**Crystals that contain boron and their calculated elastic constant C11, elastic constant C13 and Young's modulus**

Calculations with PBE+D3(BJ) in CP2K have given us the elastic constant C11, elastic constant C13 and Young's modulus of 10 crystals that contain boron, which are set out in the table below.

```
crystal,structure,C11 (GPa),C13 (GPa),Young's modulus (GPa)
AlInB2Sb4,P-4m2,110,47.6,89
GaCu2BSe4,I-4,110,63.8,88
InBAs2,P-4m2,131,53.4,106
BPO4,I-4,154,55.7,148
AlBSbAs,R3m,161,32.6,136
GaBSbAs,R3m,162,33.1,136
InBSbN,P3m1,167,33.6,117
AlBAs2,P-4m2,182,58.0,156
B2SbAs,P-4m2,268,61.9,241
B2PN,P-4m2,518,108.5,500
```

As the elastic constant C11 becomes higher, the Young's modulus generally becomes higher as well, though a few crystals may depart from this pattern. This tendency does not hold everywhere. InBSbN has a higher elastic constant C11 than BPO4 (167 GPa against 154 GPa), yet its Young's modulus of 117 GPa is lower than the 148 GPa of BPO4.